For 9 crystals that contain tellurium, the table gives the volume per atom, density and elastic constant C44 as calculated with PW91 using SIESTA.

```
crystal             volume per atom (Å³)  density (g/cm³)  C44 (GPa)
TlBiTe2 (R-3m)                     36.19             7.67       25.9
HgTe (zinc blende)                 36.58             7.45       17.9
LiBiTe2 (R-3m)                     29.96             6.53       21.8
NaBiTe2 (R-3m)                     33.65             6.01       20.9
KBiTe2 (R-3m)                      37.84             5.52       19.4
CdTe (zinc blende)                 36.24             5.50       18.5
Cd3TeSeS (P3m1)                    30.57             5.21       12.6
MgCdTe2 (P3m1)                     35.85             4.54       10.8
MgTe (zinc blende)                 34.88             3.62       17.7
```

The highest elastic constant C44 is found for TlBiTe2 and the lowest for MgCdTe2, with 25.9 GPa and 10.8 GPa. As a rule, the density is higher where the elastic constant C44 is higher, with some exceptions. NaBiTe2 has a higher elastic constant C44 than HgTe (20.9 GPa against 17.9 GPa). Its density, at 6.01 g/cm³, is nevertheless lower than the 7.45 g/cm³ of HgTe. For the 3 crystals that contain cadmium, the mean elastic constant C44 comes to 14.0 GPa. For the others it comes to 20.6 GPa. The elastic constant C44 decreases steadily along LiBiTe2 21.8 GPa, NaBiTe2 20.9 GPa, KBiTe2 19.4 GPa, where only one element changes down its group. A near match in elastic constant C44 (17.9 GPa for HgTe, 17.7 GPa for MgTe) comes with a clear gap in density (7.45 g/cm³ against 3.62 g/cm³).